A table of crystals that contain aluminium: densities of states near the Fermi level

Using PBEsol in VASP 6.6.1, we calculated the densities of states near the Fermi level of 13 crystals that contain aluminium, and the results are collected in the table below. The structures used here come from an earlier relaxation with PBE, a different method from the one used for the values. Unlike the other columns, the mean atomic mass was not calculated but simply read off the chemical formula.

```
crystal            DOS within 0.2 eV of the Fermi level (states/eV per atom)  mean atomic mass (u)
AlGa3Bi2As2 (Pm)                                                       0.096                   100
Al2Pt (I4/mcm)                                                         0.382                    83
Al3CoN (R3m)                                                           0.687                    31
YAlPd (P-62m)                                                          0.727                    74
Zr4AlCdC2 (P-6m2)                                                      0.591                    66
TiAl2CoPt2 (Amm2)                                                      0.760                    92
Al5NiCu4 (Cm)                                                          0.239                    45
Al2In2CoAu (R-3m)                                                      0.520                    90
Al4NiCu2Pt (Pmmm)                                                      0.240                    61
Al2CuIr (Cmme)                                                         0.083                    77
Mn2AlAs (P2_1)                                                         0.609                    53
AlRh (CsCl type)                                                       0.293                    65
TaAl5CuW (P4/mmm)                                                      0.382                    70
```

As far as this table goes, the mean atomic mass and the density of states near the Fermi level seem to be unrelated. Although Zr4AlCdC2 and AlRh barely differ in mean atomic mass (66 u and 65 u), their density of states near the Fermi level is clearly different (0.591 states/eV per atom and 0.293 states/eV per atom).